In this exercise we look at 9 crystals of space group F-43m that contain oxygen. Their band gaps were calculated with SCAN, using VASP, and are listed in the table. Structures were not relaxed with the method used here but earlier, with HSE06. Unlike the other columns, the mean atomic mass is not calculated but taken from the formula.

| crystal | mean atomic mass (u) | band gap (eV) |
|---|---|---|
| SiPbO4 | 50 | 1.7 |
| BaCaInRuO6 | 49 | 1.1 |
| HfSiO4 | 45 | 5.3 |
| BaCaGaRuO6 | 44 | 0.8 |
| BaCaAlRuO6 | 40 | 0.6 |
| BaCaRuBO6 | 39 | 0.3 |
| SnSiO4 | 35 | 3.7 |
| SiGeO4 | 27 | 5.0 |
| TiSiO4 | 23 | 4.7 |

No clear connection between mean atomic mass and band gap appears among the crystals listed. The series BaCaAlRuO6 0.6 eV, BaCaGaRuO6 0.8 eV, BaCaInRuO6 1.1 eV replaces one element by the next in its group, and each step raises the band gap.